Here we have 14 films that contain iridium, and for each of them the mean nearest-neighbour distance, density of states near the Fermi level and work function as calculated with PBEsol. The calculations were run in GPAW.

```
crystal          crystal structure                     film  mean nearest-neighbour distance (Å)  DOS within 0.2 eV of the Fermi level (states/eV per atom)  work function (eV)
LiGa2Ir(110)                     –   8 Å, Li at the surface                                2.564                                                       0.40                4.11
LiGa4CdIr2(110)                  –   8 Å, Cd at the surface                                2.590                                                       0.42                4.25
NbIrSi(100)                   Pnma                   12.8 Å                                2.471                                                       0.44                4.86
TiIrO4(100)                   Cmmm                    6.4 Å                                1.891                                                       0.50                5.71
CuIrGe2(010)                  Pnnm                    9.8 Å                                2.452                                                       0.55                4.55
Y2AuIrPb2(110)                   –  10 Å, Ir at the surface                                2.761                                                       0.57                3.53
IrSi2(111)                       –  10 Å, Si at the surface                                2.432                                                       0.59                5.12
Al2CoIr(110)                     –   8 Å, Al at the surface                                2.485                                                       0.63                5.02
ScIr3(111)                       –   9 Å, Sc at the surface                                2.710                                                       1.01                4.64
Zr2Ir(101)                  I4/mcm                    8.5 Å                                2.647                                                       1.08                3.79
CoIr(0001)                       –   8 Å, Ir at the surface                                2.441                                                       1.12                5.51
Mn2AuIr(110)                P4/mmm                    7.9 Å                                2.616                                                       1.15                4.77
Mn3Ir(0001)                      –   8 Å, Mn at the surface                                2.363                                                       1.20                5.13
CuIr(110)                   P4/mmm                    7.5 Å                                2.584                                                       1.68                5.28
```

Of all the crystals listed, Y2AuIrPb2(110) has the largest mean nearest-neighbour distance (2.761 Å) and TiIrO4(100) the smallest (1.891 Å). The mean nearest-neighbour distance and the work function tend to run against each other. Where the mean nearest-neighbour distance is larger, the work function is mostly smaller. One exception is CuIr(110) compared with CuIrGe2(010). Although the mean nearest-neighbour distance of CuIr(110) is larger, at 2.584 Å against 2.452 Å, its work function of 5.28 eV is larger than the 4.55 eV of CuIrGe2(010).